# Films with (11-20) faces: work function and density of states near the Fermi level

We used SIESTA with revPBE to calculate the work function and density of states near the Fermi level of 16 films with (11-20) faces. The table shows the values. We took the structures from earlier relaxations with PBE.

```
crystal            crystal structure    film  work function (eV)  DOS within 0.2 eV of the Fermi level (states/eV per atom)
ZrMoN2(11-20)                  P-6m2   5.5 Å                2.81                                                      0.276
HfCdAu2Sn2(11-20)                R3m   9.2 Å                4.08                                                      0.542
TaNbMo3(11-20)                   R3m   9.1 Å                4.00                                                      0.751
CoRh(11-20)                  WC type   4.0 Å                3.97                                                      1.304
VMnN2(11-20)                    R-3m   7.2 Å                3.77                                                      0.645
CaGa2(11-20)                P6_3/mmc   9.0 Å                3.31                                                      0.661
BaCaGa4P4(11-20)               P-3m1   5.9 Å                3.46                                                      0.388
CoPtSeO(11-20)                   R3m   7.9 Å                4.59                                                      0.687
Al3CuIr(11-20)                  P3m1   4.2 Å                4.34                                                      0.614
NbN(11-20)                   WC type  10.3 Å                3.51                                                      0.468
Al4CuRu(11-20)                  R-3m   6.2 Å                4.06                                                      0.646
CoAg(11-20)                     R-3m   8.1 Å                3.68                                                      1.111
WN(11-20)                    WC type   7.2 Å                4.16                                                      0.614
FePd(11-20)                     R-3m   9.5 Å                3.98                                                      0.903
Si2GeC(11-20)                    R3m   5.2 Å                4.59                                                      0.318
ZrTiGe2(11-20)                  R-3m   5.7 Å                3.92                                                      0.770
```

We find no clear link between the density of states near the Fermi level and the work function here.